## Calculated Debye temperature and maximum zone-centre phonon frequency without LO shift of crystals of space group P4/mmm

This table collects calculated Debye temperature and maximum zone-centre phonon frequency without LO shift for 12 crystals of space group P4/mmm, obtained with MACE-MPA-0 in MACE.

```
crystal,elastic Debye temperature (K),"max. phonon at Γ, no LO shift (cm⁻¹)"
TiCrC2,833.34,549.99
CaTiAl2O6,823.83,871.07
SrTiAl2O6,722.54,875.32
BaTiAl2O6,595.08,895.38
ZrVN2,590.62,480.65
ZrHf3N4,474.35,464.41
TaNbCN,474.26,459.92
Al4CoPt,412.22,374.32
ZrTaSi2,397.27,370.25
Nb3SnPb2O9,350.29,468.05
MgTiPd2,254.61,249.21
MgSnTe2,206.28,93.64
```

In this table, Debye temperature and maximum zone-centre phonon frequency without LO shift tend to rise together. Compare TiCrC2 and BaTiAl2O6: the Debye temperature is 833.34 K for TiCrC2 and 595.08 K for BaTiAl2O6, yet the maximum zone-centre phonon frequency without LO shift of TiCrC2, 549.99 cm⁻¹, is lower than that of BaTiAl2O6, 895.38 cm⁻¹. Averaged over the 5 crystals that contain titanium, the Debye temperature is 645.88 K, compared with 415.04 K for the rest.

The results say nothing about whether all of these crystals can be made, and some of them exist only on paper.